The following table contains the calculated bulk modulus and shear modulus for 9 crystals of space group P3m1. All values were obtained with PET-OMAD-S in UPET.

```
crystal      bulk modulus (GPa)  shear modulus (GPa)
TiMo3CN3                    318                  197
HfTaWC3                     298                  167
TaNb5CN5                    286                  132
HfTiNbN3                    276                  142
HfTiRuN3                    260                  154
SiGe                         76                   46
Al5GaSb2As4                  60                   33
In8Sb4As3P                   46                   20
ZnPb4TeSe4                   41                   19
```

On the whole, the shear modulus and the bulk modulus rose together: crystals whose shear modulus was higher mostly also had a higher bulk modulus. Compared with TaNb5CN5, HfTiRuN3 had a higher shear modulus (154 GPa against 132 GPa) but a lower bulk modulus (260 GPa against 286 GPa), contrary to the trend. The 4 crystals that contain nitrogen had a mean bulk modulus of 285 GPa, compared with 104 GPa for the remainder.